For this sheet I ran LDA calculations in CP2K on 8 sheets that contain selenium. The table gives the resulting mean nearest-neighbour distance, interlayer binding energy and band gap.

```
crystal                             form  mean nearest-neighbour distance (Å)  binding energy of the two layers (J/m²)  band gap (eV)
MoSe2            turned 180°, Se over Se                                 2.51                                    0.117            1.5
TiSe2               parallel, Se over Se                                 2.51                                    0.142            0.0
GaInSe2             parallel, Se over Se                                 2.53                                    0.076            1.2
In2SeS            turned 180°, S over Se                                 2.56                                    0.077            1.2
MoTeSe        parallel, Te over a hollow                                 2.58                                    0.259            0.7
GaSbSe2S         turned 180°, Se over Sb                                 2.60                                    0.212            0.4
Bi2Se3     parallel, Se over a deeper Se                                 2.88                                    0.289            0.4
BiSbTeSe2           parallel, Se over Bi                                 2.88                                    0.214            0.6
```

In most cases, the crystal with the higher interlayer binding energy also has the larger mean nearest-neighbour distance. The tendency does not hold for TiSe2 and In2SeS: although the interlayer binding energy of TiSe2 (0.142 J/m²) is higher than that of In2SeS (0.077 J/m²), the mean nearest-neighbour distance of TiSe2 (2.51 Å) is smaller than that of In2SeS (2.56 Å).